# Crystals of space group R3m that contain arsenic compared by shear modulus and bulk modulus

The shear modulus and bulk modulus listed here for 10 crystals of space group R3m that contain arsenic are calculated values (PET-OMat-S, UPET 0.3.1). The mean atomic mass is not a calculated result but follows from the formula.

| crystal | mean atomic mass (u) | shear modulus (GPa) | bulk modulus (GPa) |
|---|---|---|---|
| Al4SbAsP2 | 45.8 | 36 | 66 |
| K4ZnAsP | 46.8 | 7 | 16 |
| Ga5AsN4 | 48.0 | 63 | 124 |
| GaAlAs2 | 61.6 | 40 | 63 |
| Al2SbAs | 62.7 | 32 | 57 |
| CdSiAs2 | 72.6 | 14 | 51 |
| Ga6BSb4As3 | 81.5 | 34 | 53 |
| GaInSbAs | 95.3 | 26 | 46 |
| Al2In3Bi2As3 | 104.1 | 21 | 43 |
| ZnTlAsSe | 105.9 | 20 | 44 |

The bulk modulus ranges from 16 GPa for K4ZnAsP to 124 GPa for Ga5AsN4. Sorting by bulk modulus roughly sorts by shear modulus as well, with higher shear moduli mostly among crystals of higher bulk modulus. The tendency fails for CdSiAs2 compared with Al2In3Bi2As3. Its bulk modulus is higher (51 GPa against 43 GPa), but its shear modulus is lower (14 GPa against 21 GPa). Averaged over the 4 crystals that contain gallium, the bulk modulus is 72 GPa, against 46 GPa for the rest.